Calculated work function and density of states near the Fermi level for films that contain silicon

This entry gives work function and density of states near the Fermi level for 15 films that contain silicon. The values come from LDA calculations in PySCF 2.15.1. Structures were relaxed with PBEsol before these calculations.

\begin{tabular}{lrrrr}
\hline
crystal & crystal structure & film & work function (eV) & DOS within 0.2 eV of the Fermi level (states/eV per atom) \\
\hline
SiSn3(110) & I-42d & 11.2 Å & 4.596 & 0.374 \\
La2HgSi2Pb(010) & Imm2 & 6.8 Å & 3.386 & 0.633 \\
BaSi2(11-20) & P-3m1 & 6.1 Å & 3.524 & 0.502 \\
SiGe2Pb(11-20) & R3m & 10.4 Å & 4.670 & 0.269 \\
PdPtSi(010) & Amm2 & 3.7 Å & 5.145 & 0.493 \\
WSi2(001) & I4/mmm & 3.9 Å & 4.712 & 1.050 \\
Ta3Si2Ge2Sn2(001) & – & 13 Å, Sn at the surface & 4.427 & 0.618 \\
TaSi2(0001) & P6\_222 & 10.9 Å & 4.575 & 0.692 \\
Re2Si(101) & I4/mmm & 11.1 Å & 4.919 & 0.698 \\
LaIrSi3(100) & I4mm & 8.5 Å & 4.400 & 0.483 \\
IrSi(100) & Pnma & 5.5 Å & 4.972 & 0.884 \\
W2MoSi6(001) & Fmmm & 13.6 Å & 4.756 & 0.415 \\
Ta3Si4Ge2(001) & – & 13 Å, Si at the surface & 4.638 & 0.590 \\
TaWSi4(110) & – & 9 Å, Ta at the surface & 4.585 & 0.635 \\
SmRuSi(100) & P4/nmm & 4.2 Å & 3.534 & 2.242 \\
\hline
\end{tabular}

The highest density of states near the Fermi level is that of SmRuSi(100), at 2.242 states/eV per atom. The lowest density of states near the Fermi level is that of SiGe2Pb(11-20), at 0.269 states/eV per atom. The work function does not follow the density of states near the Fermi level in any clear way in these data. The density of states near the Fermi level is almost equal for BaSi2(11-20) (0.502 states/eV per atom) and PdPtSi(010) (0.493 states/eV per atom). The work function is not: 3.524 eV against 5.145 eV.